In this section we compare 15 films that contain oxygen. With PBE in GPAW, we calculate their minimum direct gap, ionisation energy and mean nearest-neighbour distance, which the table lists.

```json
[
  {"crystal": "AlInO3(100)", "crystal structure": "C2/m", "film": "12.8 Å", "minimum direct gap (eV)": 2.5, "ionisation energy (eV)": 6.631, "mean nearest-neighbour distance (Å)": 1.8664},
  {"crystal": "Cu2O(111)", "crystal structure": "Pn-3m", "film": "7.4 Å", "minimum direct gap (eV)": 0.5, "ionisation energy (eV)": 4.868, "mean nearest-neighbour distance (Å)": 1.8686},
  {"crystal": "Ba2YTaO6(110)", "crystal structure": "Fm-3m", "film": "6.0 Å", "minimum direct gap (eV)": 2.2, "ionisation energy (eV)": 4.995, "mean nearest-neighbour distance (Å)": 2.1223},
  {"crystal": "Cd2SnO4(010)", "crystal structure": "Pbam", "film": "15.2 Å", "minimum direct gap (eV)": 0.5, "ionisation energy (eV)": 5.865, "mean nearest-neighbour distance (Å)": 2.1277},
  {"crystal": "SrMoGeO6(11-20)", "crystal structure": "P312", "film": "10.3 Å", "minimum direct gap (eV)": 2.2, "ionisation energy (eV)": 7.082, "mean nearest-neighbour distance (Å)": 1.8769},
  {"crystal": "SiGeO4(001)", "crystal structure": "P2/c", "film": "7.0 Å", "minimum direct gap (eV)": 2.7, "ionisation energy (eV)": 7.199, "mean nearest-neighbour distance (Å)": 1.7245},
  {"crystal": "SiGeN2O(100)", "crystal structure": "P2_1", "film": "19.3 Å", "minimum direct gap (eV)": 3.0, "ionisation energy (eV)": 6.787, "mean nearest-neighbour distance (Å)": 1.7080},
  {"crystal": "Sr2ZrTiO6(100)", "crystal structure": "I4/m", "film": "11.4 Å", "minimum direct gap (eV)": 3.0, "ionisation energy (eV)": 6.032, "mean nearest-neighbour distance (Å)": 2.0587},
  {"crystal": "ZrSiO4(001)", "crystal structure": "I4_1/a", "film": "10.6 Å", "minimum direct gap (eV)": 4.1, "ionisation energy (eV)": 7.363, "mean nearest-neighbour distance (Å)": 1.7501},
  {"crystal": "Ba2SO(11-20)", "crystal structure": "P3m1", "film": "4.6 Å", "minimum direct gap (eV)": 2.2, "ionisation energy (eV)": 3.783, "mean nearest-neighbour distance (Å)": 2.5771},
  {"crystal": "ZrGeO4(010)", "crystal structure": "P2_1/m", "film": "5.6 Å", "minimum direct gap (eV)": 3.4, "ionisation energy (eV)": 6.947, "mean nearest-neighbour distance (Å)": 1.8413},
  {"crystal": "TiO2(10-11)", "crystal structure": "P3_121", "film": "7.8 Å", "minimum direct gap (eV)": 3.5, "ionisation energy (eV)": 7.866, "mean nearest-neighbour distance (Å)": 1.8207},
  {"crystal": "In2Ge2O7(110)", "crystal structure": "C2/m", "film": "16.0 Å", "minimum direct gap (eV)": 1.7, "ionisation energy (eV)": 7.369, "mean nearest-neighbour distance (Å)": 1.8517},
  {"crystal": "YBiO3(11-20)", "crystal structure": "P3m1", "film": "7.5 Å", "minimum direct gap (eV)": 2.8, "ionisation energy (eV)": 4.363, "mean nearest-neighbour distance (Å)": 2.1550},
  {"crystal": "NaVO3(001)", "crystal structure": "C2/c", "film": "5.6 Å", "minimum direct gap (eV)": 3.1, "ionisation energy (eV)": 7.298, "mean nearest-neighbour distance (Å)": 1.8170}
]
```

Ba2SO(11-20) has the largest mean nearest-neighbour distance in the table (2.5771 Å), and SiGeN2O(100) has the smallest mean nearest-neighbour distance (1.7080 Å). Crystals with a larger mean nearest-neighbour distance tend to have a lower ionisation energy. In2Ge2O7(110) does not follow this trend. Its mean nearest-neighbour distance is larger than that of SiGeN2O(100) (1.8517 Å against 1.7080 Å), but its ionisation energy is higher (7.369 eV against 6.787 eV). With a mean nearest-neighbour distance of 1.8686 Å for Cu2O(111) and 1.8413 Å for ZrGeO4(010), the two crystals are almost equal in this respect, yet the ionisation energy is 4.868 eV for Cu2O(111) and 6.947 eV for ZrGeO4(010).